Lattice parameter c and mean nearest-neighbour distance in crystals of space group C2/m that contain bismuth

Below you find the lattice parameter c and mean nearest-neighbour distance of 11 crystals of space group C2/m that contain bismuth. None of these values were measured. They were calculated with rev-vdW-DF2 in Quantum ESPRESSO 7.5.

```
crystal,c (Å),mean nearest-neighbour distance (Å)
CoBiS3,7.3994,2.3168
Zn3Bi2S2Cl8,9.0378,2.5575
Mg3Bi2S2Cl8,8.8756,2.6028
Hg3Bi2S2Cl8,9.3389,2.6094
Cd3Bi2S2Cl8,9.1610,2.6218
CoAuBi4,7.1015,2.8977
Bi2TeSeS,7.2523,2.9266
GeBiSbTe4,7.4938,2.9883
BiSbTe2Se,7.4249,3.0219
GeSnBi4Te8,7.6425,3.0679
SnBiSbTe4,7.6448,3.0843
```

Does the lattice parameter c depend on the mean nearest-neighbour distance here? The table gives no clear sign of it. Here one element moves down its group: Zn3Bi2S2Cl8 9.0378 Å, Cd3Bi2S2Cl8 9.1610 Å, Hg3Bi2S2Cl8 9.3389 Å. The lattice parameter c becomes larger with every step. The lattice parameter c is largest for Hg3Bi2S2Cl8. Its value is 9.3389 Å. The lattice parameter c is smallest for CoAuBi4. Its value is 7.1015 Å. Let us compare averages. The 4 crystals that contain chlorine have a mean lattice parameter c of 9.1033 Å. The rest have a mean lattice parameter c of 7.4227 Å.